Computed densities of states near the Fermi level of selected crystals that contain titanium

For 10 crystals that contain titanium, the densities of states near the Fermi level were computed with PBE, using ABINIT 10.8.3. The results are given in the table. Before these calculations, the structures were relaxed with a different method, r2SCAN. The mean atomic mass is included for reference. It is fixed by the formula, not computed.

\begin{tabular}{lrrr}
\hline
crystal & structure & DOS within 0.2 eV of the Fermi level (states/eV per atom) & mean atomic mass (u) \\
\hline
TiTa3Mo4 & Cmm2 & 0.942 & 121.8 \\
TiCd & P4/nmm & 0.634 & 80.1 \\
TiCd & R-3m & 0.916 & 80.1 \\
TiAg & P4/nmm & 0.510 & 77.9 \\
Ba2TiTaO6 & P4/mmm & 0.228 & 59.9 \\
Ti3PtSi4 & Pm & 0.618 & 56.4 \\
TiMoSi2 & Pmm2 & 0.469 & 50.0 \\
TiNbAl5Mo & P4/mmm & 0.578 & 46.5 \\
Zr2Ti2NbN5 & Immm & 0.418 & 44.1 \\
ZrTiC2 & Pmmn & 0.152 & 40.8 \\
\hline
\end{tabular}

The mean atomic mass and the density of states near the Fermi level tend to go together in this table: a higher mean atomic mass usually comes with a higher density of states near the Fermi level. The trend does not hold for Ba2TiTaO6 and TiNbAl5Mo. The mean atomic mass is 59.9 u for Ba2TiTaO6 and 46.5 u for TiNbAl5Mo, while the density of states near the Fermi level is 0.228 states/eV per atom and 0.578 states/eV per atom respectively, so the density of states near the Fermi level of Ba2TiTaO6 is lower. Looking at the density of states near the Fermi level column, the largest value is 0.942 states/eV per atom for TiTa3Mo4 and the smallest is 0.152 states/eV per atom for ZrTiC2.